The following table gives the calculated volume per atom and formation energy of 12 crystals that contain carbon. The calculations were carried out with MACE-MPA-0 in MACE 0.3.16.

```
crystal     structure  volume per atom (Å³)  formation energy (eV/atom)
Si3Sn2C            Cm                19.448                      0.2252
Ge5C            P-62m                19.222                      0.2767
Hf6CO            P312                17.713                     −0.9647
Ta4GeSnC4        Imm2                16.266                      0.2932
HfTa2SiC2       P-3m1                13.601                     −0.6150
NbSiC2             Cm                12.146                      0.0454
Ta2AlCN2           Pm                11.236                     −0.4584
ZrNb2Mo3C6       P2/m                11.176                     −0.2549
TaMoC2           C2/m                10.977                     −0.2825
Nb2WCN2          Immm                10.850                     −0.5286
Si6C5            C2/m                 9.685                      0.6089
BeCN2           I-42d                 6.143                     −0.4911
```

The volume per atom ranges from 6.143 Å³ for BeCN2 to 19.448 Å³ for Si3Sn2C. Within this set of crystals, the volume per atom shows no evident dependence on the formation energy. Averaged over the 3 crystals that contain nitrogen, the volume per atom amounts to 9.410 Å³. For the rest of the table the corresponding mean is 14.470 Å³.